**Maximum zone-centre phonon frequency without LO shift, formation energy and band gap for crystals that contain strontium**

For 12 crystals that contain strontium, Quantum ESPRESSO calculations at the PBEsol level give the maximum zone-centre phonon frequency without LO shift, formation energy and band gap shown below.

\begin{tabular}{lrrrr}
\hline
crystal & structure & max. phonon at Γ, no LO shift (cm⁻¹) & formation energy (eV/atom) & band gap (eV) \\
\hline
BaSrZr2O6 & Fm-3m & 823 & -3.3679 & 3.22 \\
BaSrZr2O6 & Amm2 & 753 & -3.3718 & 3.24 \\
Sr2PdO3 & Immm & 660 & -2.1382 & 0.16 \\
SrZn2N2 & P-3m1 & 459 & -0.3943 & 0.62 \\
NaSrIn3P4 & P-43m & 362 & -0.2619 & 0.33 \\
SrMg2AsP & P3m1 & 293 & -0.9681 & 1.27 \\
Sr2AsF & P4/mmm & 229 & -2.1458 & 0.00 \\
BaSrCl4 & P4/mmm & 200 & -2.6046 & 5.06 \\
KSr2AsCl2 & P-6m2 & 196 & -1.7084 & 0.55 \\
SrS & rock salt & 185 & -2.2110 & 2.29 \\
Sr4Te3S & Pm-3m & 148 & -1.7863 & 1.65 \\
SrLa & WC type & 106 & 0.1637 & 0.00 \\
\hline
\end{tabular}

A higher formation energy tends to go with a smaller band gap. Against this tendency, the formation energy of SrZn2N2 exceeds that of Sr2AsF (-0.3943 eV/atom against -2.1458 eV/atom), while its band gap is larger: 0.62 eV against 0.00 eV. The 3 entries that contain barium average -3.1148 eV/atom in formation energy, against -1.2723 eV/atom for all other entries. The formation energy is highest for SrLa, at 0.1637 eV/atom, and lowest for BaSrZr2O6 (Amm2), at -3.3718 eV/atom.

These calculations do not show whether all of these crystals can be made. Some exist only on paper.